Below, the lattice parameter a and minimum optical phonon frequency of 9 crystals of space group R3 are shown. These values were obtained from PBE calculations in SIESTA.

| crystal | a (Å) | min. optical phonon at Γ (cm⁻¹) |
|---|---|---|
| Sc2AlGaO6 | 5.17 | 167.5 |
| AlGaIn2O6 | 5.33 | 127.0 |
| Lu2AlGaO6 | 5.35 | 121.5 |
| NaLiNb2O6 | 5.40 | 114.5 |
| ScIn3O6 | 5.56 | 124.2 |
| NaLiBi2O6 | 5.66 | 136.4 |
| Li2TaNbS6 | 6.33 | 72.5 |
| Co3PtSi4 | 6.42 | 114.6 |
| Ni4Si3Ge | 6.45 | 102.9 |

Crystals with a higher minimum optical phonon frequency mostly have a smaller lattice parameter a. This is a tendency, not a strict rule. One exception is NaLiBi2O6 compared with Lu2AlGaO6: NaLiBi2O6 has the higher minimum optical phonon frequency of the two (136.4 cm⁻¹ against 121.5 cm⁻¹), yet its lattice parameter a is larger (5.66 Å against 5.35 Å). The minimum optical phonon frequency ranges from 72.5 cm⁻¹ for Li2TaNbS6 to 167.5 cm⁻¹ for Sc2AlGaO6.